## Films with (0001) faces, with mean nearest-neighbour distance and work function

This table holds calculated mean nearest-neighbour distance and work function for 9 films with (0001) faces. The method is PBEsol, and the program is VASP.

\begin{tabular}{lrrrr}
\hline
crystal & crystal structure & film & mean nearest-neighbour distance (Å) & work function (eV) \\
\hline
Mg3Ag(0001) & P6\_3/mmc & 4.9 Å & 2.8851 & 3.82 \\
Al(0001) & P6\_3/mmc & 7.0 Å & 2.8339 & 3.98 \\
Mg9Zn6Sn5(0001) & – & 13 Å, Zn at the surface & 2.9000 & 4.26 \\
MoSi2(0001) & P6\_222 & 11.0 Å & 2.4994 & 4.31 \\
Te(0001) & P3\_221 & 10.0 Å & 2.8047 & 4.39 \\
Ni3Sn(0001) & P6\_3/mmc & 10.5 Å & 2.5143 & 4.81 \\
Cu(0001) & hcp & 4.1 Å & 2.5053 & 4.85 \\
Co(0001) & – & 8 Å, Co at the surface & 2.3843 & 5.09 \\
Rh(0001) & hcp & 4.4 Å & 2.5995 & 5.29 \\
\hline
\end{tabular}

- Crystals with a larger work function mostly have a smaller mean nearest-neighbour distance.
- Rh(0001) and MoSi2(0001) go against this. Rh(0001) has the larger work function, 5.29 eV to 4.31 eV, while its mean nearest-neighbour distance of 2.5995 Å is larger than the 2.4994 Å of MoSi2(0001).
- The mean nearest-neighbour distance ranges from 2.3843 Å for Co(0001) up to 2.9000 Å for Mg9Zn6Sn5(0001).